For 19 point defects in crystals that contain nitrogen, the maximum gap near the Fermi level and defect formation energy were calculated with PBEsol using Quantum ESPRESSO. The results are tabulated below.

```
crystal     crystal structure                                                                                         defect  max. gap near the Fermi level (eV)  defect formation energy (eV)
AlGaIn2N4                P3m1                                              In-on-Ga antisite (site 2 of 2), cell of 48 atoms                                0.22                         0.996
InAlN2                  I-42d                                                                   In vacancy, cell of 31 atoms                                0.30                         5.779
Mg2SiSnN4                 I-4                                                              Sn interstitial, cell of 33 atoms                                0.40                         7.754
AlIn5N6                  P3m1                                                      N vacancy (site 5 of 6), cell of 35 atoms                                0.43                         1.600
ZnSiN2                    R3m  N vacancy (next to 3 Si and 1 Zn), −1.2% biaxial strain in the (0001) plane, cell of 27 atoms                                0.50                         5.025
Sc3AlN4                  Pmmm           Sc vacancy (site 1 of 2), +0.75% biaxial strain in the (100) plane, cell of 31 atoms                                0.66                         9.573
Y2Sc2AlN5                R-3m                                                     N vacancy (next to 6 Sc), cell of 29 atoms                                0.66                         3.541
Sc2AlN3                 P-3m1                                                                   Al vacancy, cell of 23 atoms                                0.69                         8.163
AlGaInN3                 P3m1                                              Ga-on-Al antisite (site 2 of 2), cell of 36 atoms                                0.75                         1.666
Sc4InN5                  R-3m                                                               F interstitial, cell of 31 atoms                                0.79                         0.890
ScAl3In2N6               P3m1                                                               O interstitial, cell of 37 atoms                                0.91                        -1.058
ScAlN2                   R-3m                                                                   Al vacancy, cell of 27 atoms                                1.16                         8.043
LiNO3                    R-3c                                                             N-on-Li antisite, cell of 40 atoms                                1.31                        10.326
Ga3AlN4                    Pm                                                      N vacancy (site 1 of 4), cell of 31 atoms                                2.29                         4.851
La3Al3N2O6                 Cm                                                     Al vacancy (3-fold site), cell of 27 atoms                                2.31                         7.818
AlGa2N3                  P3m1                                              Al-on-Ga antisite (site 1 of 4), cell of 48 atoms                                2.41                        -1.778
Ge2N2O                 Cmc2_1                                                                    O vacancy, cell of 29 atoms                                2.71                         3.289
Al2GaN3                  P3m1                                              Al-on-Ga antisite (site 1 of 2), cell of 48 atoms                                3.20                        -1.812
Si2N2O                 Cmc2_1                                                                    O vacancy, cell of 29 atoms                                4.32                         5.611
```

Across these crystals, the maximum gap near the Fermi level showed no clear dependence on the defect formation energy. The Sn interstitial in Mg2SiSnN4 and the Al vacancy in La3Al3N2O6 had nearly the same defect formation energy (7.754 eV and 7.818 eV) but clearly different values of maximum gap near the Fermi level (0.40 eV and 2.31 eV). The N-on-Li antisite in LiNO3 came out with the highest defect formation energy (10.326 eV), while the Al-on-Ga antisite in Al2GaN3 had the lowest defect formation energy (-1.812 eV).

Each defect was neutral, and its energy referred to exchange of atoms with the pure elements.